**Outward shift of the neighbours and maximum shift of a host atom for a set of tin vacancies**

For 7 tin vacancies, the table gives the outward shift of the neighbours and maximum shift of a host atom as calculated with SevenNet-0. The calculations were run in SevenNet.

<table>
<tr><th>crystal</th><th>crystal structure</th><th>defect</th><th>mean outward shift of neighbours (Å)</th><th>max. shift of a host atom (Å)</th></tr>
<tr><td>SiGe7Sn2</td><td>Cm</td><td>Sn vacancy (next to 4 Ge), cell of 29 atoms</td><td>−0.436</td><td>0.5</td></tr>
<tr><td>AuPdSn8</td><td>C222</td><td>Sn vacancy (site 2 of 2), cell of 29 atoms</td><td>0.120</td><td>0.3</td></tr>
<tr><td>Si2Sn3</td><td>R-3m</td><td>Sn vacancy (site 3 of 3), cell of 29 atoms</td><td>−0.483</td><td>0.5</td></tr>
<tr><td>CuPtSn2</td><td>P-6m2</td><td>Sn vacancy (next to 6 Pt), cell of 31 atoms</td><td>0.092</td><td>0.1</td></tr>
<tr><td>Sn</td><td>diamond</td><td>Sn vacancy, cell of 31 atoms</td><td>−0.552</td><td>0.6</td></tr>
<tr><td>GeSn3O8</td><td>Pmmm</td><td>Sn vacancy (site 3 of 3), cell of 23 atoms</td><td>0.021</td><td>0.0</td></tr>
<tr><td>Ge2Sn</td><td>P3m1</td><td>Sn vacancy (site 2 of 2), cell of 23 atoms</td><td>−0.753</td><td>2.4</td></tr>
</table>

Crystals with a larger outward shift of the neighbours mostly have a smaller maximum shift of a host atom. Compare the Sn vacancy in AuPdSn8 and the Sn vacancy in GeSn3O8: the outward shift of the neighbours is larger for the Sn vacancy in AuPdSn8 (0.120 Å, against 0.021 Å), but the maximum shift of a host atom is larger (0.3 Å, against 0.0 Å).